Crystals of space group Pm-3: lattice parameter a and elastic constant C12

All values in the table below are results of calculations with PET-OMAD-S in UPET 0.3.1. They give the lattice parameter a and elastic constant C12 of 13 crystals of space group Pm-3.

```
crystal   a (Å)  C12 (GPa)
Nb6AlAs  5.1206      97.15
Nb6AlP   5.0732      98.73
Ta6AlPt  5.1343     107.39
Ta6SnPb  5.2782     108.59
Ta6GaPt  5.1263     111.29
Mo6SnPb  5.0921     121.70
GaMo6Sb  4.9865     121.86
GaMo6Bi  5.0297     124.21
InMo6As  4.9827     129.62
AlPtW6   4.9703     142.72
TiPtMo6  4.9734     148.49
PtRhMo6  4.9406     167.69
PtIrMo6  4.9474     172.91
```

With respect to the elastic constant C12, the extremes are PtIrMo6 at 172.91 GPa and Nb6AlAs at 97.15 GPa. A higher elastic constant C12 goes, as a rule, with a smaller lattice parameter a.

The tendency does not hold for Ta6SnPb and Nb6AlAs. With an elastic constant C12 of 108.59 GPa, Ta6SnPb exceeds Nb6AlAs (97.15 GPa), but the lattice parameter a of Ta6SnPb, 5.2782 Å, is larger than that of Nb6AlAs, 5.1206 Å. The mean elastic constant C12 is 140.93 GPa over the 7 crystals that contain molybdenum and 110.98 GPa over the remaining ones.